Electron affinity, ionisation energy and minimum direct gap for a set of films that contain arsenic

For 8 films that contain arsenic, the electron affinity, ionisation energy and minimum direct gap were calculated in the unnamed code at the r2SCAN+D3(BJ)-ATM level and are listed below. All geometries come from an earlier relaxation with PBE.

| crystal | crystal structure | film | electron affinity (eV) | ionisation energy (eV) | minimum direct gap (eV) |
|---|---|---|---|---|---|
| In3SbAs2(110) | – | 13 Å, Sb at the surface | 4.20 | 4.8 | 0.55 |
| In3As2P(110) | – | 13 Å, P at the surface | 4.44 | 5.2 | 0.77 |
| InAs(110) | – | 13 Å, As at the surface | 4.33 | 5.1 | 0.78 |
| AlInAs2(11-20) | R3m | 6.3 Å | 4.67 | 5.4 | 0.84 |
| Al5GaAs6(10-10) | P31m | 6.1 Å | 4.49 | 5.7 | 1.58 |
| Ga5As4P(11-20) | R3m | 4.0 Å | 3.65 | 5.5 | 2.11 |
| Ga3As2P(100) | Imm2 | 4.0 Å | 3.61 | 5.6 | 2.13 |
| Al2Ga3AsP4(11-20) | R3m | 3.9 Å | 3.67 | 5.9 | 2.42 |

Minimum direct gap and ionisation energy tend to rise together here, with some exceptions. Compare InAs(110) with In3As2P(110). The minimum direct gap of InAs(110) is larger (0.78 eV against 0.77 eV), yet its ionisation energy (5.1 eV) is lower than that of In3As2P(110) (5.2 eV). The 4 crystals that contain indium have a mean ionisation energy of 5.1 eV. The others average 5.7 eV.